The table that follows reports the density of states near the Fermi level and work function of 9 films with (001) faces, each calculated with optB88-vdW in VASP 6.6.1. Before these calculations, the structures had been relaxed with PBEsol.

| crystal | crystal structure | film | DOS within 0.2 eV of the Fermi level (states/eV per atom) | work function (eV) |
|---|---|---|---|---|
| ZrN(001) | rock salt | 9.1 Å | 0.49 | 2.485 |
| Al3GaTl(001) | – | 12 Å, Tl at the surface | 0.37 | 3.849 |
| Fe(001) | bcc | 5.6 Å | 1.56 | 4.317 |
| Ta3V2C5(001) | – | 11 Å, V at the surface | 0.47 | 4.641 |
| WMo2(001) | Fmmm | 13.3 Å | 0.78 | 4.788 |
| NiSi(001) | P2_13 | 11.2 Å | 0.35 | 4.918 |
| Co4AsP3(001) | – | 11 Å, As at the surface | 0.46 | 5.037 |
| Co4BP3(001) | – | 11 Å, B at the surface | 0.53 | 5.099 |
| NiSeS(001) | P2_1/c | 11.4 Å | 0.70 | 5.120 |

No clear connection between the density of states near the Fermi level and the work function emerges from these values. The highest density of states near the Fermi level in the table belongs to Fe(001) (1.56 states/eV per atom), and the lowest belongs to NiSi(001) (0.35 states/eV per atom).